The table lists volume per atom, formation energy and minimum direct gap for 11 crystals that contain germanium, calculated with r2SCAN in the unnamed plane-wave code. The atomic mass column needs no calculation. Each value derives from the formula.

| crystal | mean atomic mass (u) | volume per atom (Å³) | formation energy (eV/atom) | minimum direct gap (eV) |
|---|---|---|---|---|
| Hf4PdPt3Ge4 (P-43m) | 141.34 | 19.2 | -0.9962 | 1.01 |
| SiGe15 (P3m1) | 69.85 | 22.6 | 0.0197 | 0.15 |
| Ge3Sn3P8 (R3) | 58.70 | 22.6 | 0.1936 | 0.30 |
| K2Ge2Pb2O7 (P-3) | 57.68 | 17.6 | -1.7649 | 3.74 |
| LaTaSiGeO8 (I-4m2) | 45.71 | 12.2 | -2.7913 | 3.80 |
| Mg2GeSnS6 (R3) | 43.23 | 20.1 | -0.8493 | 1.69 |
| ZrGeO3 (cubic perovskite) | 42.37 | 13.9 | -2.1414 | 2.11 |
| Ge3N4 (P6_3/m) | 39.13 | 12.3 | -0.1636 | 2.67 |
| ZrGeO4 (Pmn2_1) | 37.98 | 11.1 | -2.6727 | 2.66 |
| Zr2TiGeO8 (Cmm2) | 35.91 | 11.3 | -3.0673 | 2.64 |
| GeO2 (P6_422) | 34.88 | 16.3 | -1.6846 | 4.10 |

A larger volume per atom mostly goes with a higher formation energy. Not every pair follows the rule. The volume per atom of K2Ge2Pb2O7 is larger than that of Ge3N4, 17.6 Å³ against 12.3 Å³, yet its formation energy, -1.7649 eV/atom, is lower than that of Ge3N4, -0.1636 eV/atom.